## Calculated longitudinal speed of sound, density and Young's modulus for crystals that contain nitrogen

Here we have 12 crystals that contain nitrogen, and for each of them the longitudinal speed of sound, density and Young's modulus as calculated with MACE-MPA-0. The calculations were run in MACE.

| crystal | structure | longitudinal speed of sound (km/s) | density (g/cm³) | Young's modulus (GPa) |
|---|---|---|---|---|
| VWN2 | Imm2 | 6.73 | 11.6 | 376.8 |
| ZrTa2NbN4 | P2/m | 6.01 | 11.1 | 166.5 |
| NbN | I4_1md | 8.41 | 8.1 | 421.2 |
| La3Sn2N3O4 | Immm | 5.72 | 7.1 | 163.5 |
| Ti4NbN5 | I4/mmm | 8.69 | 6.0 | 368.9 |
| ScAlGaIn3N6 | Cm | 5.96 | 5.6 | 147.3 |
| AlGa3Sb2N2 | Cm | 3.58 | 5.5 | 44.7 |
| Ti3CN2 | P-3m1 | 10.11 | 5.2 | 471.3 |
| Y2PN | P4/mmm | 6.53 | 4.9 | 179.4 |
| Al3AsN2 | Cmc2_1 | 7.75 | 3.7 | 153.1 |
| B4PN3 | Cm | 11.44 | 3.2 | 340.7 |
| Al2GaBP3N | Amm2 | 6.56 | 3.2 | 105.8 |

On the whole, crystals with a higher Young's modulus also have a higher longitudinal speed of sound, though the pattern is not without exceptions. One exception is NbN compared with B4PN3. Although the Young's modulus of NbN is higher, at 421.2 GPa against 340.7 GPa, its longitudinal speed of sound of 8.41 km/s is lower than the 11.44 km/s of B4PN3.